For 9 crystals of space group I-4m2, the density, formation energy and volume per atom were calculated with MACE-MPA-0, using MACE. The results are given in the following table. The column for the mean atomic mass was determined by the formula of each compound, not by the calculations.

\begin{tabular}{lrrrr}
\hline
crystal & density (g/cm³) & formation energy (eV/atom) & volume per atom (Å³) & mean atomic mass (u) \\
\hline
Ge2SnPb2C & 7.310 & 0.592 & 26.14 & 115 \\
InPb & 8.690 & 0.096 & 30.77 & 161 \\
GaGeSbS4 & 4.255 & -0.211 & 21.88 & 56 \\
ZnCdTeSe & 5.332 & -0.556 & 29.93 & 96 \\
Sc2GeSe4 & 4.739 & -1.202 & 23.95 & 68 \\
ZrSi2GeO8 & 4.601 & -2.586 & 10.47 & 29 \\
HfSi2GeO8 & 5.876 & -2.644 & 10.25 & 36 \\
ZrTi2GeO8 & 4.447 & -2.661 & 12.06 & 32 \\
ZrHf2SiO8 & 6.787 & -3.288 & 12.32 & 50 \\
\hline
\end{tabular}

Crystals with a higher mean atomic mass generally also had a higher formation energy. This did not hold for ZrHf2SiO8 and ZrSi2GeO8. The mean atomic mass of ZrHf2SiO8, 50 u, exceeded that of ZrSi2GeO8, 29 u, but the formation energy of ZrHf2SiO8 was lower, at -3.288 eV/atom against -2.586 eV/atom.

The formation energy ranged from -3.288 eV/atom for ZrHf2SiO8 to 0.592 eV/atom for Ge2SnPb2C. Among the crystals in the table, 4 contain oxygen. Their mean formation energy was -2.795 eV/atom, while that of the others was -0.256 eV/atom.